Calculated density, minimum direct gap and Poisson's ratio for crystals that contain phosphorus

The table below lists the density, minimum direct gap and Poisson's ratio of 16 crystals that contain phosphorus, calculated with PBE in VASP.

<table>
<tr><th>crystal</th><th>structure</th><th>density (g/cm³)</th><th>minimum direct gap (eV)</th><th>Poisson's ratio</th></tr>
<tr><td>YPO4</td><td>I4_1/amd</td><td>4.162</td><td>5.909</td><td>0.3003</td></tr>
<tr><td>SrLi2MgP2O8</td><td>P-3</td><td>3.404</td><td>5.739</td><td>0.2529</td></tr>
<tr><td>KAg2PS4</td><td>I-42m</td><td>3.669</td><td>2.036</td><td>0.3421</td></tr>
<tr><td>Al4InP5</td><td>R3m</td><td>2.865</td><td>1.949</td><td>0.2652</td></tr>
<tr><td>Al2InP3</td><td>Cmc2_1</td><td>3.221</td><td>1.877</td><td>0.2711</td></tr>
<tr><td>CsScPBr</td><td>R3m</td><td>3.955</td><td>1.848</td><td>0.2828</td></tr>
<tr><td>AlGaIn2P4</td><td>P-42m</td><td>3.980</td><td>1.150</td><td>0.2634</td></tr>
<tr><td>Al4Sb3P</td><td>P-43m</td><td>3.790</td><td>0.955</td><td>0.2576</td></tr>
<tr><td>AlB3P4</td><td>P-43m</td><td>2.730</td><td>0.953</td><td>0.1880</td></tr>
<tr><td>RuAsP</td><td>Pmn2_1</td><td>7.199</td><td>0.877</td><td>0.2115</td></tr>
<tr><td>FePCl</td><td>Pmn2_1</td><td>4.369</td><td>0.661</td><td>0.2210</td></tr>
<tr><td>AlGa2P2N</td><td>Cm</td><td>3.880</td><td>0.438</td><td>0.2456</td></tr>
<tr><td>RbPb2PBr2</td><td>P-6m2</td><td>5.705</td><td>0.281</td><td>0.2983</td></tr>
<tr><td>K2Na2PBr</td><td>P4mm</td><td>2.054</td><td>0.239</td><td>0.2889</td></tr>
<tr><td>Rb2Na2PBr</td><td>P4mm</td><td>2.672</td><td>0.229</td><td>0.2841</td></tr>
<tr><td>In4AsP3</td><td>P-43m</td><td>4.785</td><td>0.174</td><td>0.2781</td></tr>
</table>

Knowledge of the Poisson's ratio of a crystal in this table gives little indication of its minimum direct gap. Although the Poisson's ratio of YPO4 (0.3003) is close to that of RbPb2PBr2 (0.2983), the two differ clearly in minimum direct gap, with 5.909 eV against 0.281 eV.

Calculations of this kind do not show whether all of these crystals can be made. Some of them exist only on paper.